The formation energy, band gap and maximum atomic spin moment shown here for 9 crystals that contain rubidium are calculated values. SIESTA 5.4.2 was used, with PBE as the method.

| crystal | structure | formation energy (eV/atom) | band gap (eV) | max. spin moment of an atom (μB) |
|---|---|---|---|---|
| RbLaRu2O6 | P4/mmm | -1.836 | 0.0 | 0.26 |
| Rb2TiAgF6 | Fm-3m | -2.836 | 0.0 | 0.88 |
| RbNiCl3 | P6_3/mmc | -1.451 | 1.1 | 1.46 |
| RbYV2O6 | P4/mmm | -2.639 | 0.0 | 0.95 |
| RbFeTe2 | C2/c | -0.497 | 0.4 | 3.02 |
| RbVO2 | P4/mmm | -0.679 | 0.0 | 2.59 |
| RbYMn2O6 | P-6m2 | -1.999 | 0.0 | 2.67 |
| RbYCr2O6 | P4/mmm | -2.296 | 0.0 | 1.89 |
| RbMnCuN2 | P-4m2 | -0.070 | 0.0 | 3.04 |

For RbMnCuN2, a formation energy of -0.070 eV/atom is calculated, which is the highest in the table. The lowest formation energy is that of Rb2TiAgF6, -2.836 eV/atom. In general, the formation energy is higher where the maximum atomic spin moment is larger. This does not hold for every pair. RbYV2O6 has a larger maximum atomic spin moment than RbLaRu2O6 (0.95 μB against 0.26 μB), but a lower formation energy (-2.639 eV/atom against -1.836 eV/atom). Likewise, RbYMn2O6 is found to have a larger maximum atomic spin moment than RbNiCl3 (2.67 μB and 1.46 μB, respectively), yet a formation energy that is lower (-1.999 eV/atom and -1.451 eV/atom). The 3 crystals that contain yttrium have a mean formation energy of -2.311 eV/atom, the others one of -1.228 eV/atom.